Density of states at the Fermi level and formation energy across crystals that contain oxygen

Calculations with PBEsol in VASP 6.6.1 supplied the density of states at the Fermi level and formation energy for the 8 crystals that contain oxygen listed here. Mean atomic masses follow from the chemical formulas and are therefore not computed quantities.

| crystal | structure | DOS at the Fermi level (states/eV per atom) | mean atomic mass (u) | formation energy (eV/atom) |
|---|---|---|---|---|
| Hf4In2BO | P-3m1 | 0.49 | 121 | -0.89 |
| AlInSn4O2 | P-6m2 | 0.42 | 81 | -0.43 |
| CoBiO3 | P4mm | 0.40 | 63 | -1.10 |
| Ti4In2SiO | P-3m1 | 0.80 | 58 | -0.83 |
| SrZrNbPbO6 | I-4 | 0.34 | 57 | -2.74 |
| Ba2VAsO6 | Amm2 | 0.28 | 50 | -2.31 |
| CoSbO3 | P4mm | 0.45 | 46 | -1.06 |
| Ca2TiMoO6 | P4/mmm | 0.24 | 32 | -2.84 |

Broadly speaking, formation energy and density of states at the Fermi level increase together in this table. One departure from the rule concerns AlInSn4O2 and Hf4In2BO. Although AlInSn4O2 has the higher formation energy (-0.43 eV/atom, compared with -0.89 eV/atom), its density of states at the Fermi level of 0.42 states/eV per atom is lower than the 0.49 states/eV per atom of Hf4In2BO. Of all the entries, Ti4In2SiO shows the highest density of states at the Fermi level and Ca2TiMoO6 the lowest: 0.80 states/eV per atom against 0.24 states/eV per atom.